Computed formation energy, volume per atom and density for crystals that contain nickel

The following table gives calculated formation energy, volume per atom and density for 8 crystals that contain nickel. The calculations used PBEsol and were carried out in Quantum ESPRESSO.

| crystal | structure | formation energy (eV/atom) | volume per atom (Å³) | density (g/cm³) |
|---|---|---|---|---|
| NiPd2PtSi2 | P-4m2 | -0.59 | 14.43 | 10.0 |
| MgNi4Ge | P-6m2 | -0.17 | 11.70 | 7.8 |
| YAl4Ni3 | Im-3m | -0.06 | 14.72 | 5.3 |
| Al4NiPt2Ir | Cmmm | -0.85 | 13.43 | 11.6 |
| CoNiRuSi6 | I4mm | -0.47 | 13.34 | 5.4 |
| Al4NiPt2Ru | Cmmm | -0.83 | 13.31 | 10.3 |
| AlNi | CsCl type | -0.66 | 11.72 | 6.1 |
| Nb3Ni | Pm-3n | -0.07 | 15.88 | 8.8 |

Sorting by formation energy and by density gives broadly opposite orders, since crystals with a higher formation energy tend to have a lower density. When Nb3Ni and CoNiRuSi6 are compared, the tendency is reversed: Nb3Ni has the higher formation energy, -0.07 eV/atom against -0.47 eV/atom, yet its density is higher, 8.8 g/cm³ against 5.4 g/cm³. The highest formation energy in the table belongs to YAl4Ni3, and the lowest formation energy belongs to Al4NiPt2Ir. Group the rows into the 3 crystals that contain platinum and the rest. The first group has a mean formation energy of -0.76 eV/atom, the second a mean of -0.29 eV/atom.